For 10 crystals that contain iron we calculated the density and volume per atom with PET-OMat-S, using UPET, and collected the results in the table below.

```
crystal             density (g/cm³)  volume per atom (Å³)
FeHS2 (Cmcm)                   3.58                 14.03
Fe3O4 (F-43m)                  4.89                 11.23
FeSbO4 (I-4m2)                 5.17                 12.94
LiFeAs (P4/nmm)                5.26                 14.49
TaFeGePbO6 (F-43m)             8.28                 12.28
Fe2CoNi (P4mm)                 8.32                 11.45
Fe4Co (R-3m)                   9.05                 10.36
Fe2Co3Ru (P4/mmm)              9.15                 11.78
FeOsSb3As (Pm)                 9.48                 20.03
Fe2CoPt2 (I4mm)               14.04                 13.26
```

Of the crystals listed, FeOsSb3As has the largest volume per atom (20.03 Å³) and Fe4Co the smallest (10.36 Å³). The density and the volume per atom do not follow each other in any clear way here.

To get the density, divide the mean atomic mass (in u) by the volume per atom (in Å³) and multiply by 1.6605. The result is in g/cm³. The mean volume per atom is 11.71 Å³ among the 4 crystals that contain cobalt and 14.17 Å³ among the others.